**Computed maximum zone-centre phonon frequency without LO shift and formation energy for crystals that contain bromine**

The values in the table below are the maximum zone-centre phonon frequency without LO shift and formation energy of 13 crystals that contain bromine, calculated with SevenNet-l3i5 using SevenNet 0.13.0.

| crystal | structure | max. phonon at Γ, no LO shift (cm⁻¹) | formation energy (eV/atom) |
|---|---|---|---|
| La3Se4Br | C2/m | 203.8 | −1.934 |
| Rb6Br5Cl | C2/m | 101.2 | −1.811 |
| K2OsI5Br | I4mm | 180.9 | −0.744 |
| KBrF6 | R-3 | 564.5 | −1.591 |
| RbBrF6 | R-3 | 555.5 | −1.597 |
| K5Br4Cl | I4/mmm | 148.3 | −1.881 |
| Cu2BrCl | P3m1 | 214.8 | −0.365 |
| Bi4AsBrO4 | C2/m | 434.1 | −0.902 |
| Ti2PBr | P-6m2 | 464.6 | −0.868 |
| Y2Br3N | Ibam | 582.6 | −1.873 |
| ZnBe2Br6 | C222 | 555.1 | −0.980 |
| K2OsBrF5 | I4mm | 579.8 | −2.074 |
| Li2BrCl | P3m1 | 369.4 | −1.741 |

Sorting the table by formation energy does not bring the maximum zone-centre phonon frequency without LO shift into any recognisable order. For K5Br4Cl and Y2Br3N the formation energy is nearly the same, −1.881 eV/atom against −1.873 eV/atom, whereas the maximum zone-centre phonon frequency without LO shift differs markedly, 148.3 cm⁻¹ against 582.6 cm⁻¹.